This table covers 7 crystals of space group R3 that contain sulfur. It shows the minimum direct gap and lattice parameter a of each. The values were computed with PBE, using CP2K 2026.2.

```
crystal     minimum direct gap (eV)   a (Å)
Al3GaS6                         2.0  6.1205
Li2TaVS6                        0.6  6.2572
AlGa2InS6                       0.9  6.3038
LuAlGa2S6                       1.2  6.3362
ScAlGaInS6                      1.6  6.3440
AlGaIn2S6                       0.7  6.4310
Na2TaNbS6                       0.9  6.7425
```

The largest lattice parameter a belongs to Na2TaNbS6, with 6.7425 Å. The smallest belongs to Al3GaS6, with 6.1205 Å. In this table, the minimum direct gap and the lattice parameter a show no clear relation.